## Calculated values of lattice parameter a and maximum zone-centre phonon frequency without LO shift for crystals of space group P-6m2 that contain selenium

Listed below are 11 crystals of space group P-6m2 that contain selenium. For each, the lattice parameter a and maximum zone-centre phonon frequency without LO shift were obtained by calculation with SevenNet-0+D3(BJ) in SevenNet 0.13.0.

| crystal | a (Å) | max. phonon at Γ, no LO shift (cm⁻¹) |
|---|---|---|
| InSe | 4.0257 | 235.21 |
| GaInTeSe | 4.0270 | 245.17 |
| GaInSe2 | 3.9030 | 265.28 |
| GaInSeS | 3.8313 | 278.19 |
| Ga2TeSe | 3.9329 | 280.04 |
| In2SeS | 3.9493 | 284.14 |
| GaSe | 3.7720 | 285.10 |
| MoTeSe | 3.3963 | 337.32 |
| WMoTe2Se2 | 3.4015 | 339.11 |
| MoSeS | 3.2226 | 436.06 |
| Al2SeS | 3.6004 | 512.27 |

A higher maximum zone-centre phonon frequency without LO shift goes, as a rule, with a smaller lattice parameter a. The tendency does not hold for In2SeS and GaInSe2. With a maximum zone-centre phonon frequency without LO shift of 284.14 cm⁻¹, In2SeS exceeds GaInSe2 (265.28 cm⁻¹), but the lattice parameter a of In2SeS, 3.9493 Å, is larger than that of GaInSe2, 3.9030 Å.

The 3 crystals that contain molybdenum have a mean lattice parameter a of 3.3401 Å. For the remaining crystals the mean is 3.8802 Å. The largest lattice parameter a in the table belongs to GaInTeSe, with 4.0270 Å, and the smallest to MoSeS, with 3.2226 Å.